## Calculated maximum gap near the Fermi level and distance to the site's neighbours for point defects in crystals that contain aluminium

This table records the calculated maximum gap near the Fermi level and distance to the site's neighbours for 16 point defects in crystals that contain aluminium. All calculations were done with PBEsol in VASP.

| crystal | crystal structure | defect | max. gap near the Fermi level (eV) | mean distance to neighbours (Å) |
|---|---|---|---|---|
| AlB2AsP2 | Imm2 | Si-doped, cell of 30 atoms | 0.21 | 2.29 |
| Al2GaIn2Sb5 | Cm | 16.7% Hg | 0.23 | 2.77 |
| AlIn3N4 | Pm | Si-doped, cell of 32 atoms | 0.25 | 1.81 |
| AlInAg2Se4 | I-4 | Si-doped, cell of 32 atoms | 0.33 | 2.36 |
| Al4Ga2Sb3As3 | Cm | 16.7% Se | 0.36 | 2.57 |
| Sc2AlN3 | P-3m1 | O-doped, cell of 24 atoms | 0.40 | 2.20 |
| Al2BAsP2 | I-4m2 | Ge-doped, cell of 30 atoms | 0.47 | 2.49 |
| Al2Ga2SbAs3 | Fmm2 | Si-doped, cell of 32 atoms | 0.54 | 2.47 |
| Al2AsP | Cm | Cd-doped, −3.6% biaxial strain in the (11-20) plane, cell of 36 atoms | 0.59 | 2.51 |
| AlGaCu2O4 | P-3m1 | Ge-doped, cell of 32 atoms | 0.67 | 1.99 |
| Al2CS | R3m | Sb-doped, cell of 28 atoms | 0.98 | 2.55 |
| AlInP2 | R3m | S-doped, cell of 28 atoms | 1.15 | 2.53 |
| AlGa2P3 | P3m1 | 12.5% Si | 1.21 | 2.29 |
| Sc2Al3InN6 | P31m | C-doped, cell of 36 atoms | 2.08 | 2.08 |
| AlCl3 | – | 4.17% Se, sheet | 3.73 | 2.48 |
| LuAlO3 | R3c | 25% Cd | 3.80 | 2.22 |

Comparing the distance to the site's neighbours with the maximum gap near the Fermi level gave no clear pattern for the crystals in the table. Although their distance to the site's neighbours was almost equal, at 2.49 Å for Ge-doped Al2BAsP2 and 2.48 Å for AlCl3 with 4.17% Se, the maximum gap near the Fermi level differed clearly, with 0.47 eV for Ge-doped Al2BAsP2 and 3.73 eV for AlCl3 with 4.17% Se.